Band gaps of crystals of space group P2 from calculation

We calculated the band gaps of 6 crystals of space group P2 with PW91 as implemented in GPAW, and the table that follows reports the values obtained. The crystal structures were taken from an earlier relaxation with PBE. Unlike the other columns, the mean atomic mass was not calculated but derived from the formula of each crystal.

```
crystal,band gap (eV),mean atomic mass (u)
TiSiO4,3.9,23.3
NaAlMo2O8,2.2,30.8
SnSiO4,2.7,35.1
AlAgMo2O8,1.0,37.9
AlAuMo2O8,0.5,45.3
GaCuW2O8,0.5,52.4
```

Splitting the table into the 3 crystals that contain molybdenum and the rest, we obtain mean band gap values of 1.2 eV and 2.4 eV, respectively. The mean atomic mass and the band gap broadly move in opposite directions, so that crystals whose mean atomic mass is higher usually have a smaller band gap. One pair that departs from this trend is SnSiO4 and NaAlMo2O8. Although the mean atomic mass of SnSiO4 is higher (35.1 u compared with 30.8 u), its band gap of 2.7 eV is larger than the 2.2 eV found for NaAlMo2O8.